### Table of mean nearest-neighbour distance, surface energy and work function for films that contain germanium

For 14 films that contain germanium, we calculated the mean nearest-neighbour distance, surface energy and work function with PBEsol, using GPAW. The results are collected in the table below.

\begin{tabular}{lrrrrr}
\hline
crystal & crystal structure & film & mean nearest-neighbour distance (Å) & surface energy (J/m²) & work function (eV) \\
\hline
W2Si3Ge(010) & Cmmm & 11.9 Å & 2.572 & 2.43 & 4.46 \\
WSiGe(100) & Ibam & 12.0 Å & 2.585 & 2.27 & 4.49 \\
TiSiGe(010) & Fdd2 & 6.5 Å & 2.595 & 1.95 & 4.03 \\
PtIrGe2(100) & Pmn2\_1 & 7.4 Å & 2.436 & 1.78 & 4.81 \\
YCu2Ge2(100) & I4/mmm & 8.0 Å & 2.507 & 1.60 & 4.25 \\
CeCu2Ge2(100) & I4/mmm & 4.1 Å & 2.521 & 1.53 & 4.04 \\
NbGe2(001) & I4/mmm & 4.2 Å & 2.612 & 1.46 & 4.40 \\
CoIrGe2(001) & P2\_1 & 14.4 Å & 2.396 & 1.39 & 4.72 \\
NiPdGe(001) & P4/nmm & 6.2 Å & 2.468 & 1.27 & 4.49 \\
Ba2Ni5Ge4(100) & C2/m & 16.2 Å & 2.482 & 1.08 & 3.02 \\
Si3Ge3SnC(010) & Cm & 7.6 Å & 2.139 & 1.08 & 4.01 \\
Si5Ge4C(100) & Imm2 & 5.6 Å & 2.190 & 1.07 & 4.69 \\
Pd2SiGe(100) & P2\_1 & 4.9 Å & 2.458 & 0.78 & 4.62 \\
ZnGeAs2(11-20) & R3m & 6.0 Å & 2.404 & 0.63 & 5.14 \\
\hline
\end{tabular}

Of all entries, NbGe2(001) has the largest mean nearest-neighbour distance (2.612 Å), while Si3Ge3SnC(010) has the smallest (2.139 Å). The surface energy and the mean nearest-neighbour distance broadly follow each other in this table: where one is higher, the other is mostly larger. Against the tendency, the mean nearest-neighbour distance of W2Si3Ge(010) is smaller than that of NbGe2(001) (2.572 Å against 2.612 Å), even though W2Si3Ge(010) has the higher surface energy (2.43 J/m² against 1.46 J/m²).